### Computed mean nearest-neighbour distance and basal-plane product of resistivity and mean free path for crystals of three elements

Calculations with r2SCAN in the unnamed code gave the mean nearest-neighbour distance and basal-plane product of resistivity and mean free path of 15 crystals of three elements, which are listed in the table.

| crystal | mean nearest-neighbour distance (Å) | basal-plane product of resistivity and mean free path (×10⁻¹⁶ Ω m²) |
|---|---|---|
| YIr2Si2 (I4/mmm) | 2.539 | 21.260 |
| Cu2PtRh (P4mm) | 2.556 | 6.135 |
| SrZn3Ga (I4mm) | 2.721 | 11.703 |
| InCd2N (R-3m) | 2.538 | 16.280 |
| ZrV2C3 (I4/mmm) | 2.050 | 8.849 |
| PtRhRu2 (P4mm) | 2.656 | 3.897 |
| Hf2Al3Pd (R-3m) | 2.733 | 16.952 |
| Ru3MoSi2 (P4/mmm) | 2.518 | 8.130 |
| WMoSi (R3m) | 2.674 | 5.861 |
| Ti2TaMo3 (P4/mmm) | 2.748 | 4.484 |
| ZrCo2Si2 (I4/mmm) | 2.356 | 16.786 |
| ZrNiGe (P6_3mc) | 2.501 | 59.923 |
| Ti2InN (R3m) | 2.313 | 14.862 |
| SrPdGe3 (I4mm) | 2.677 | 13.655 |
| InCu2N (R-3m) | 2.253 | 7.062 |

Across the table, the basal-plane product of resistivity and mean free path ranged from 3.897 ×10⁻¹⁶ Ω m² for PtRhRu2 to 59.923 ×10⁻¹⁶ Ω m² for ZrNiGe. Across the entries, the basal-plane product of resistivity and mean free path and the mean nearest-neighbour distance varied without a clear pattern between them. For the 3 entries that contain zirconium, the mean basal-plane product of resistivity and mean free path came to 28.519 ×10⁻¹⁶ Ω m². For the others it came to 10.857 ×10⁻¹⁶ Ω m².